The c-axis lattice thermal conductivity at 300 K, mean nearest-neighbour distance and elastic constant C11 shown here were calculated for 14 crystals of space group I-4m2 that contain sulfur with VASP 6.6.1 at the PBEsol level.

| crystal | c-axis lattice thermal conductivity at 300 K (W/(m K)) | mean nearest-neighbour distance (Å) | C11 (GPa) |
|---|---|---|---|
| Zn3SeS2 | 14.07 | 2.3467 | 126 |
| Zn2CdS3 | 10.40 | 2.3617 | 115 |
| Mg2Zn3SeS4 | 6.68 | 2.3768 | 110 |
| Zn2CdSeS2 | 10.22 | 2.3872 | 110 |
| MgZn2Se2S | 7.82 | 2.4143 | 103 |
| ZnCd2S3 | 8.36 | 2.4309 | 101 |
| Mg2CdS3 | 5.94 | 2.4583 | 90 |
| Mg3SeS2 | 9.11 | 2.4718 | 84 |
| MgHg2S3 | 0.82 | 2.4984 | 89 |
| Cd3SeS2 | 7.07 | 2.5486 | 87 |
| Cd2HgSeS2 | 1.27 | 2.5532 | 86 |
| Hg3TeS2 | 0.41 | 2.6092 | 80 |
| Mg3Te2S | 3.73 | 2.6326 | 66 |
| Cd3Te2S | 2.90 | 2.6847 | 73 |

Mean nearest-neighbour distance and elastic constant C11 mostly change in opposite directions, with larger mean nearest-neighbour distances going along with lower elastic constants C11. Compare Cd3SeS2 and Mg3SeS2. With 2.5486 Å, the mean nearest-neighbour distance of Cd3SeS2 is larger than the 2.4718 Å of Mg3SeS2, yet its elastic constant C11, 87 GPa, is higher than 84 GPa. The mean elastic constant C11 is 111 GPa among the 6 crystals that contain zinc and 82 GPa among the others.